**Crystals that contain platinum: density of states near the Fermi level and Fermi velocity**

We calculated the density of states near the Fermi level and Fermi velocity of 15 crystals that contain platinum with LDA (VWN), using FLEUR MaX-R8.1. The results are shown in the table below. These calculations did not relax the structures themselves. The structures had already been relaxed with PBEsol. The column with the mean atomic mass is different from the others, because it depends only on the formula and not on any calculation.

```
crystal                DOS within 0.2 eV of the Fermi level (states/eV per atom)  mean Fermi velocity (×10⁵ m/s)  mean atomic mass (u)
TiCuPtW (P4mm)                                                             1.104                             2.0                   123
PtSn2 (fluorite)                                                           0.351                             8.8                   144
CoNiPt2 (Cm)                                                               1.245                             2.7                   127
CoNiPt2 (Pmmm)                                                             1.234                             3.1                   127
NbAl2Pt (I-4m2)                                                            0.773                             3.3                    85
CuAgPtSn (F-43m)                                                           0.338                             9.7                   121
AgPt (WC type)                                                             0.391                             8.7                   151
TaPtSi (half-Heusler)                                                      1.182                             2.6                   135
Al2PtIr (P4/mmm)                                                           0.394                             5.4                   110
AlCuPt (P3m1)                                                              0.439                             7.0                    95
FeNiPdPt (Pmmm)                                                            0.960                             3.0                   104
NiPtMo2 (Pmmm)                                                             0.817                             3.6                   111
PtBi2 (I4/mmm)                                                             0.441                             7.5                   204
ZnPt (P4/mmm)                                                              0.216                            11.4                   130
Li2PtSb (F-43m)                                                            0.302                             8.3                    83
```

The crystal with the highest Fermi velocity is ZnPt (11.4 ×10⁵ m/s), and the one with the lowest Fermi velocity is TiCuPtW (2.0 ×10⁵ m/s). Comparing any two crystals in the table, the one with the higher density of states near the Fermi level will usually have the lower Fermi velocity. This is a general pattern rather than a rule without exceptions. We can see an exception when we compare PtSn2 with Li2PtSb. PtSn2 has the higher density of states near the Fermi level (0.351 states/eV per atom against 0.302 states/eV per atom), and yet its Fermi velocity of 8.8 ×10⁵ m/s is higher than the 8.3 ×10⁵ m/s of Li2PtSb. We can split the table into two groups. The 4 crystals that contain nickel have an average Fermi velocity of 3.1 ×10⁵ m/s, and the other crystals average 6.8 ×10⁵ m/s.

One point to remember is that some of these crystals exist only on paper. Calculations of this kind do not show whether they can all be made.